# Band gap, electron affinity and ionisation energy for films that contain hafnium

Below are the band gap, electron affinity and ionisation energy of 6 films that contain hafnium. All values were calculated at the LDA level with GPAW. Before these calculations, the structures were relaxed with a different method, PBE.

```
crystal      crystal structure    film  band gap (eV)  electron affinity (eV)  ionisation energy (eV)
HfSiO4(110)           I4_1/amd   7.0 Å          3.973                   4.168                     8.1
ZrHfO4(010)             P2_1/m   3.6 Å          3.615                   2.962                     6.6
HfO2(100)             P4_2/nmc   9.0 Å          3.070                   2.337                     5.4
HfTiO4(100)              I-4m2   7.8 Å          2.905                   4.310                     7.2
HfGeO4(100)              I-4m2   7.7 Å          2.496                   4.519                     7.0
HfSnO4(100)               Cmmm  10.3 Å          0.953                   6.677                     7.6
```

Crystals with a larger electron affinity tend to have a smaller band gap, although the trend is not strict. One departure from the trend: HfSiO4(110) has a larger electron affinity than HfO2(100) (4.168 eV versus 2.337 eV), while its band gap is larger (3.973 eV versus 3.070 eV). Of the crystals listed, HfSiO4(110) has the largest band gap, at 3.973 eV, while HfSnO4(100) has the smallest, at 0.953 eV.